## Calculated density of states near the Fermi level and minimum optical phonon frequency of elemental crystals

Each row of the table corresponds to one of 14 elemental crystals and gives its density of states near the Fermi level and minimum optical phonon frequency. The values were calculated with LDA using SIESTA 5.4.2.

```
crystal     DOS within 0.2 eV of the Fermi level (states/eV per atom)  min. optical phonon at Γ (cm⁻¹)
Ni (hcp)                                                        1.902                            151.6
In (Cmcm)                                                       0.454                             21.4
Ir (hcp)                                                        1.117                            125.7
Sc (hcp)                                                        1.863                            134.0
Ir (Fd-3m)                                                      1.666                           −134.3
Ga (Cmce)                                                       0.215                             60.2
Pd (hcp)                                                        2.334                             76.2
V (hcp)                                                         1.633                           −134.4
Cu (hcp)                                                        0.302                            123.0
Au (hcp)                                                        0.284                             58.6
Co (hcp)                                                        1.053                            184.2
Os (hcp)                                                        0.569                            171.5
Rh (hcp)                                                        1.560                            159.3
Co (Fd-3m)                                                      1.482                             67.8
```

Among the crystals listed, the highest minimum optical phonon frequency belongs to Co (hcp) (184.2 cm⁻¹) and the lowest minimum optical phonon frequency to V (−134.4 cm⁻¹). No clear trend connects the density of states near the Fermi level with the minimum optical phonon frequency here.

Readers of the phonon tables should take any negative frequency to mean an imaginary frequency, and a structure that shows one is not stable in the form in which it was computed.